### Results for crystals of space group Amm2: Poisson's ratio, Young's modulus and mean nearest-neighbour distance

This section reports calculated values of the Poisson's ratio, Young's modulus and mean nearest-neighbour distance for 11 crystals of space group Amm2. All calculations were carried out in MACE 0.3.16 at the MACE-MPA-0 level.

```
crystal      Poisson's ratio  Young's modulus (GPa)  mean nearest-neighbour distance (Å)
Ni2Pd4Ge3               0.41                  77.69                                2.449
Pd5PtSi3                0.37                 139.31                                2.463
NiPt2Ge2                0.36                 134.14                                2.500
La2Cd3Pt3               0.35                  50.76                                2.924
PdWMoSi3                0.34                 202.86                                2.561
TiTaNb2Ru4              0.34                 206.88                                2.681
PtRu3Si2Ge2             0.32                 184.02                                2.515
SrCaRu2O6               0.31                 175.33                                2.110
Hf2InTlO6               0.30                  57.78                                2.055
TaNbN2                  0.28                 452.25                                2.216
Ba2Na3SrP3              0.24                  57.65                                3.066
```

The crystals Ba2Na3SrP3 and Hf2InTlO6 mark the two ends of the range in mean nearest-neighbour distance, with 3.066 Å and 2.055 Å, respectively. No clear relation between Young's modulus and mean nearest-neighbour distance can be seen in this table. The crystals Hf2InTlO6 and Ba2Na3SrP3 have nearly the same Young's modulus (57.78 GPa and 57.65 GPa) but clearly different values of mean nearest-neighbour distance (2.055 Å and 3.066 Å).